## Crystals that contain carbon and their minimum direct gaps

The table below lists the minimum direct gaps of 9 crystals that contain carbon, as calculated with GLLB-SC in GPAW 26.7.0. The atomic positions and cell shapes had been optimized beforehand with PBEsol. The mean atomic mass is not a result of the calculations but follows directly from the chemical formula.

\begin{tabular}{lrrr}
\hline
crystal & structure & mean atomic mass (u) & minimum direct gap (eV) \\
\hline
Be2C & antifluorite & 10.0 & 5.49 \\
CO2 & P4\_32\_12 & 14.7 & 10.61 \\
CaCO3 & Pnma & 20.0 & 7.41 \\
KCaCO3F & P-6m2 & 22.6 & 8.69 \\
Si4GeC5 & I-4 & 24.5 & 3.20 \\
ZrSi4C5 & I-4 & 26.4 & 3.30 \\
Si4SnC5 & I-4 & 29.1 & 3.35 \\
Si5Ge2C3 & C2 & 32.2 & 1.10 \\
Si4PbC5 & I-4 & 38.0 & 3.72 \\
\hline
\end{tabular}

A larger minimum direct gap is usually accompanied by a lower mean atomic mass in this table. Not every crystal fits. Si4PbC5 has a larger minimum direct gap than Si4GeC5 (3.72 eV against 3.20 eV), but a higher mean atomic mass (38.0 u against 24.5 u). A further counterexample is provided by KCaCO3F and Be2C. Although the minimum direct gap of KCaCO3F is larger (8.69 eV against 5.49 eV), its mean atomic mass is higher, at 22.6 u as opposed to 10.0 u for Be2C.